Calculated values of bulk modulus and elastic constant C33 are reported here for 9 crystals that contain silver. All calculations used PET-OMAD-S as implemented in UPET.

```
crystal    structure  bulk modulus (GPa)  C33 (GPa)
ZnAgPt2       P4/mmm                 178        203
YAgO2       P6_3/mmc                 114        264
CuAgPdSb        P3m1                  98        161
Al3Ag         I4/mmm                  84        139
AgMo3         P4/mmm                 199        208
CuAgPdBi        P3m1                  93        145
Mg2Cd3Ag3      P-6m2                  73        141
ScAgO2      P6_3/mmc                 134        348
SrAg4SbAs        R3m                  62         81
```

Elastic constant C33 and bulk modulus tend to move together here. Crystals with a higher elastic constant C33 mostly show a higher bulk modulus. The tendency does not hold for YAgO2 compared with ZnAgPt2. With elastic constant C33 values of 264 GPa and 203 GPa, their bulk moduli are 114 GPa and 178 GPa, so the bulk modulus of YAgO2 is lower. Likewise, ScAgO2 has a higher elastic constant C33 than AgMo3 (348 GPa against 208 GPa) and yet a bulk modulus that is lower (134 GPa against 199 GPa). ScAgO2 has the highest elastic constant C33, at 348 GPa. SrAg4SbAs has the lowest, at 81 GPa.